The mean nearest-neighbour distance and minimum optical phonon frequency of 11 crystals of space group R3m were calculated with PBEsol, using the unnamed plane-wave code, and are given in the table. Mean atomic mass is taken from the formula alone.

| crystal | mean atomic mass (u) | mean nearest-neighbour distance (Å) | min. optical phonon at Γ (cm⁻¹) |
|---|---|---|---|
| Cd5Te2SeS2 | 96 | 2.60 | 20 |
| ZnHgSeS | 94 | 2.40 | 35 |
| AlIn3Sb3N | 94 | 2.33 | 35 |
| AlIn6Sb4P3 | 93 | 2.63 | 22 |
| AlGa4Sb5 | 91 | 2.65 | 32 |
| CaInAsSe | 77 | 2.69 | 29 |
| Al4GaBiAs4 | 69 | 2.48 | 30 |
| PbTiO3 | 61 | 1.99 | 55 |
| CdZnS2 | 60 | 2.37 | 35 |
| MgZnSeS | 50 | 2.41 | 67 |
| Al8As4P3N | 39 | 2.25 | 67 |

- On the whole, minimum optical phonon frequency runs against mean nearest-neighbour distance: the larger the mean nearest-neighbour distance, the lower the minimum optical phonon frequency, with exceptions.
- Compare MgZnSeS and AlIn3Sb3N. MgZnSeS has a larger mean nearest-neighbour distance (2.41 Å vs 2.33 Å), but its minimum optical phonon frequency is higher: 67 cm⁻¹ vs 35 cm⁻¹.
- Likewise, AlGa4Sb5 has a larger mean nearest-neighbour distance than Cd5Te2SeS2 (2.65 Å vs. 2.60 Å) but a higher minimum optical phonon frequency (32 cm⁻¹ vs. 20 cm⁻¹).

Calculations like these say nothing on whether all the crystals can be made. Some of them exist only on paper.